The table below covers 13 crystals of four elements. For each one it gives the formation energy and volume per atom as I computed them with PET-OMAD-S in UPET.

| crystal | structure | formation energy (eV/atom) | volume per atom (Å³) |
|---|---|---|---|
| GeBiSbTe4 | I-4m2 | -0.030 | 31.3 |
| Pb3TeSeS | P3m1 | -0.474 | 29.1 |
| SiGeSnPb | Pm | 0.237 | 29.0 |
| Al2In4As3P3 | Pmm2 | -0.284 | 24.9 |
| Zn3CdTe2S2 | Cmm2 | -0.526 | 24.7 |
| Ga4Sb2AsP | Cm | -0.211 | 24.7 |
| AlInAsP | R3m | -0.332 | 24.1 |
| Ba2ZrTiS6 | P-3m1 | -1.780 | 23.3 |
| La2ZnPd2Sn | Pc | -0.793 | 23.0 |
| Mg3Zn3TeS5 | P3m1 | -1.011 | 22.3 |
| LiLaSnP2 | Pmmm | -0.743 | 20.5 |
| Hf4ZnAl6Ag | C2/m | -0.420 | 16.9 |
| Sc3GaIn2N6 | R3 | -0.979 | 14.0 |

Of all the entries, GeBiSbTe4 comes out with the largest volume per atom (31.3 Å³), while the smallest volume per atom belongs to Sc3GaIn2N6 (14.0 Å³). The formation energy and the volume per atom follow each other fairly well: a higher formation energy mostly means a larger volume per atom, with some exceptions. One case that doesn't fit is Hf4ZnAl6Ag compared with Ba2ZrTiS6. The formation energy of Hf4ZnAl6Ag is -0.420 eV/atom and that of Ba2ZrTiS6 is -1.780 eV/atom, but the volume per atom of Hf4ZnAl6Ag (16.9 Å³) is smaller than the 23.3 Å³ of Ba2ZrTiS6. The 4 crystals that contain tellurium have a mean volume per atom of 26.9 Å³, the others one of 22.3 Å³.